Using SevenNet and SevenNet-0, we obtained the mean nearest-neighbour distance, formation energy and shear modulus of 11 crystals that contain sodium, listed in the table that follows. Unlike the calculated values, the mean atomic mass comes from the formula rather than from the calculations.

```json
[
  {"crystal": "NaLiTa2O6", "structure": "Pmm2", "mean nearest-neighbour distance (Å)": 2.0144, "mean atomic mass (u)": 48.8, "formation energy (eV/atom)": -2.678, "shear modulus (GPa)": 72},
  {"crystal": "NaLiAl2O4", "structure": "C222_1", "mean nearest-neighbour distance (Å)": 1.8659, "mean atomic mass (u)": 18.5, "formation energy (eV/atom)": -2.676, "shear modulus (GPa)": 42},
  {"crystal": "NaSc2AgO4", "structure": "C2/m", "mean nearest-neighbour distance (Å)": 2.1908, "mean atomic mass (u)": 35.6, "formation energy (eV/atom)": -2.548, "shear modulus (GPa)": 37},
  {"crystal": "NaLiMgGeO4", "structure": "C2/m", "mean nearest-neighbour distance (Å)": 2.0112, "mean atomic mass (u)": 23.9, "formation energy (eV/atom)": -2.050, "shear modulus (GPa)": 60},
  {"crystal": "Na3Y3Se5S", "structure": "Cm", "mean nearest-neighbour distance (Å)": 2.8735, "mean atomic mass (u)": 63.6, "formation energy (eV/atom)": -1.743, "shear modulus (GPa)": 20},
  {"crystal": "Na3I2Cl", "structure": "C2/c", "mean nearest-neighbour distance (Å)": 3.0165, "mean atomic mass (u)": 59.7, "formation energy (eV/atom)": -1.528, "shear modulus (GPa)": 8},
  {"crystal": "Na5In3O4", "structure": "I4/mmm", "mean nearest-neighbour distance (Å)": 2.2963, "mean atomic mass (u)": 43.6, "formation energy (eV/atom)": -0.993, "shear modulus (GPa)": 19},
  {"crystal": "NaLiI6O16", "structure": "P-4", "mean nearest-neighbour distance (Å)": 1.8916, "mean atomic mass (u)": 43.6, "formation energy (eV/atom)": -0.643, "shear modulus (GPa)": 7},
  {"crystal": "NaLiZn3Te4", "structure": "P-43m", "mean nearest-neighbour distance (Å)": 2.7266, "mean atomic mass (u)": 81.8, "formation energy (eV/atom)": -0.579, "shear modulus (GPa)": 13},
  {"crystal": "Na2Zn3Te4", "structure": "P-43m", "mean nearest-neighbour distance (Å)": 2.7963, "mean atomic mass (u)": 83.6, "formation energy (eV/atom)": -0.539, "shear modulus (GPa)": 10},
  {"crystal": "Na2MnZnSb2", "structure": "P-4m2", "mean nearest-neighbour distance (Å)": 2.9521, "mean atomic mass (u)": 68.3, "formation energy (eV/atom)": -0.231, "shear modulus (GPa)": 7}
]
```

The formation energy and the shear modulus largely run against each other here: a higher formation energy usually comes with a lower shear modulus. One departure concerns NaLiZn3Te4 and Na3I2Cl. With -0.579 eV/atom, NaLiZn3Te4 has a higher formation energy than Na3I2Cl with -1.528 eV/atom, but its shear modulus is higher: 13 GPa compared with 8 GPa.